### Calculated density of states near the Fermi level, change in volume per atom, distance to the site's neighbours and substitution energy of point defects in crystals that contain sulfur

This table collects calculated density of states near the Fermi level, change in volume per atom, distance to the site's neighbours and substitution energy for 9 point defects in crystals that contain sulfur, obtained with PBE+D3(BJ) in the unnamed plane-wave code.

\begin{tabular}{lrrrrrr}
\hline
crystal & crystal structure & defect & DOS within 0.4 eV of the Fermi level (states/eV per atom) & change in volume (\%) & mean distance to neighbours (Å) & substitution energy (eV) \\
\hline
VSnS4 & P2/m & Al-doped, cell of 24 atoms & 0.445 & -2.0 & 2.40 & -1.4 \\
TaMoS4 & P-6m2 & V-doped, +1\% biaxial strain in the (0001) plane, cell of 24 atoms & 0.447 & -0.6 & 2.37 & 0.1 \\
Zr3Te5S & P3m1 & Se-doped, cell of 36 atoms & 0.315 & -0.4 & 2.68 & -0.6 \\
NbSbS4 & P-6m2 & W-doped, cell of 24 atoms & 0.479 & -0.2 & 2.44 & 1.0 \\
NbWSeS3 & P3m1 & Br-doped, cell of 24 atoms & 0.311 & -0.1 & 2.60 & 0.7 \\
Pt5Se8S2 & P-3m1 & Bi-doped, cell of 60 atoms & 0.255 & 1.2 & 2.73 & 0.5 \\
ZrSnSe2S2 & P2/m & Bi-doped, cell of 24 atoms & 0.248 & 1.4 & 3.03 & 1.0 \\
W3MoTe4S4 & Pm & Br-doped, cell of 24 atoms & 0.319 & 2.5 & 2.59 & 1.0 \\
TaNbW2S8 & Cm & Bi-doped, cell of 24 atoms & 0.361 & 5.5 & 2.67 & 4.5 \\
\hline
\end{tabular}

W-doped NbSbS4 has the highest density of states near the Fermi level in the set, 0.479 states/eV per atom, while Bi-doped ZrSnSe2S2 has the lowest density of states near the Fermi level, 0.248 states/eV per atom. Crystals with a larger distance to the site's neighbours tend to have a lower density of states near the Fermi level. An exception appears when Se-doped Zr3Te5S is compared with Br-doped NbWSeS3. With a distance to the site's neighbours of 2.68 Å against 2.60 Å, Se-doped Zr3Te5S has the larger distance to the site's neighbours, while its density of states near the Fermi level (0.315 states/eV per atom) is higher than that of Br-doped NbWSeS3 (0.311 states/eV per atom). Defect energies are computed for neutral defects. The atoms involved are exchanged with the pure elements.